Calculated formation energies of 7 crystals of space group Pm (PBE, GPAW 26.7.0). The formula alone gives the mean atomic mass. It is not a calculated result.

```
crystal      mean atomic mass (u)  formation energy (eV/atom)
SiGe5Sb8                     97.5                      0.2397
Zn3CdO4                      46.6                     -1.2915
Cu6SbAsS8                    52.2                     -0.2155
Si16Ge2SnPb                  46.0                      0.1136
Ni2PtRuGe4                   88.0                     -0.3313
NiPdPt4Ge3                  129.3                     -0.3709
In2Cu3Ag3                    93.0                      0.0178
```

The mean atomic mass does not follow the formation energy in any clear way here. The formation energy ranges from -1.2915 eV/atom for Zn3CdO4 to 0.2397 eV/atom for SiGe5Sb8.